The table below lists the volume per atom and density of 8 crystals that contain selenium, as I calculated them with PBE+D3(BJ) in GPAW.

| crystal | structure | volume per atom (Å³) | density (g/cm³) |
|---|---|---|---|
| Bi4Te5Se | Pm | 32.575 | 7.916 |
| Bi8Se3S | P3m1 | 29.734 | 9.032 |
| SbAsTe2Se | P2_1/m | 27.511 | 6.408 |
| Ga8Te3Se3S2 | Cm | 26.080 | 4.941 |
| ZrSe2 | CdI2 type | 24.157 | 5.709 |
| Sn5Se3S7 | P3m1 | 23.323 | 5.007 |
| HfTaVSe6 | R3 | 21.579 | 7.560 |
| P4TeSeO4 | C2/m | 19.312 | 3.392 |

No crystal here has a density above that of Bi8Se3S (9.032 g/cm³) or below that of P4TeSeO4 (3.392 g/cm³). I find that a higher density usually goes with a larger volume per atom here. I note HfTaVSe6 and Ga8Te3Se3S2 as one departure from the rule. The density of HfTaVSe6 (7.560 g/cm³) is higher than that of Ga8Te3Se3S2 (4.941 g/cm³), and still its volume per atom, 21.579 Å³, is smaller than 26.080 Å³. Mean atomic mass divided by volume per atom gives the density. In the units used here, u and Å³, the quotient times 1.6605 is the density in g/cm³. Not all of the crystals here are known to be makeable, and calculations of this kind do not decide it. Some exist only on paper.